### The density of states near the Fermi level and density of crystals that contain silver from calculation

This table holds calculated density of states near the Fermi level and density for 18 crystals that contain silver. The calculations used PBEsol and were run in Quantum ESPRESSO 7.5. The mean atomic mass is fixed by the formula of each crystal, so it is not an output of the calculations.

```
crystal,structure,mean atomic mass (u),DOS within 0.2 eV of the Fermi level (states/eV per atom),density (g/cm³)
Cu3Ag3Sn2,Pm,93.96,0.375,9.716
Al2Cu2Ag,R3m,57.79,0.307,6.852
Ag3Sn,Fm-3m,110.58,0.217,10.096
AlCuAg,P3m1,66.13,0.314,7.573
AgSn,P4/mmm,113.29,0.369,9.031
MgAg3,Cu3Au type,86.98,0.284,8.505
AgPt,CsCl type,151.48,1.216,15.966
AlAg2BC2,P-6m2,46.26,0.243,6.455
Ta5Ag3,C2/m,153.55,0.846,14.734
AgPbB,P6_3/mmc,108.63,0.221,9.633
LiAg5Pb2,Pm,120.09,0.271,10.639
LiCdAg2,P4/mmm,83.77,0.305,8.428
CuAg2,I4/mmm,93.10,0.278,10.367
MgAg,R-3m,66.09,0.320,6.059
Cu3Ag3Sn2,R3m,93.96,0.228,9.632
V4Ag5,I4/mmm,82.57,0.638,8.931
NbAgP2,R-3m,65.68,0.372,6.643
InAgSn,half-Heusler,113.80,0.307,7.544
```

The mean atomic mass does not follow the density of states near the Fermi level in any clear way here. The density of states near the Fermi level is highest for AgPt (1.216 states/eV per atom) and lowest for Ag3Sn (0.217 states/eV per atom).